For 7 crystals that contain tungsten, the following table gives the minimum optical phonon frequency, volume per atom, density and maximum zone-centre phonon frequency without LO shift. These values come from calculations with r2SCAN, carried out in the unnamed plane-wave code.

```
crystal,structure,min. optical phonon at Γ (cm⁻¹),volume per atom (Å³),density (g/cm³),"max. phonon at Γ, no LO shift (cm⁻¹)"
TiWSi2,P-6m2,167.7,14.8,8.1,425.05
WO3,P-42_1m,-54.2,13.9,6.9,1058.43
WMoO6,P4/n,-185.3,13.6,5.8,1053.05
TaCu2W,Heusler,111.2,14.2,14.3,178.52
AlWO4,Cmmm,158.5,9.9,7.7,890.41
HfW2,cubic Laves,133.6,18.2,16.6,266.54
WAs2,C2/m,120.3,17.0,10.9,291.66
```

Crystals with a higher density tend to have a lower maximum zone-centre phonon frequency without LO shift, although this is a tendency rather than a strict rule. WO3 and WMoO6 run against this tendency. WO3 has the higher density (6.9 g/cm³ against 5.8 g/cm³), while its maximum zone-centre phonon frequency without LO shift of 1058.43 cm⁻¹ is higher than the 1053.05 cm⁻¹ of WMoO6. The maximum zone-centre phonon frequency without LO shift ranges from 178.52 cm⁻¹ for TaCu2W up to 1058.43 cm⁻¹ for WO3, so these two crystals mark the lowest and the highest maximum zone-centre phonon frequency without LO shift in the table. If we separate out the 3 crystals that contain oxygen, their mean maximum zone-centre phonon frequency without LO shift is 1000.63 cm⁻¹, while the others average 290.44 cm⁻¹. Negative entries in this table of phonon frequencies stand for imaginary frequencies, and their presence shows that the structure is not stable in this form.